### A table of maximum zone-centre phonon frequency without LO shift and elastic constant C13 for crystals that contain arsenic

The table below lists the maximum zone-centre phonon frequency without LO shift and elastic constant C13 of 8 crystals that contain arsenic, all calculated with LDA in CP2K.

| crystal | structure | max. phonon at Γ, no LO shift (cm⁻¹) | C13 (GPa) |
|---|---|---|---|
| GaInSbAs | P3m1 | 246.8 | 27.53 |
| YScAs2 | P4/mmm | 244.5 | 27.54 |
| AlInAs2 | R3m | 354.8 | 36.20 |
| Al4Bi2SbAs | P-42m | 348.9 | 40.29 |
| AlAsPN | R3m | 662.4 | 42.60 |
| AlInAs2 | P-4m2 | 353.3 | 51.25 |
| BAsO4 | I-4 | 938.8 | 51.97 |
| Al5As2P3 | I-4m2 | 467.7 | 61.54 |

Crystals with a higher elastic constant C13 tend to have a higher maximum zone-centre phonon frequency without LO shift as well, although the trend is not strict. One exception is worth pointing out: YScAs2 has a higher elastic constant C13 than GaInSbAs (27.54 GPa against 27.53 GPa), but its maximum zone-centre phonon frequency without LO shift is lower, 244.5 cm⁻¹ compared with 246.8 cm⁻¹.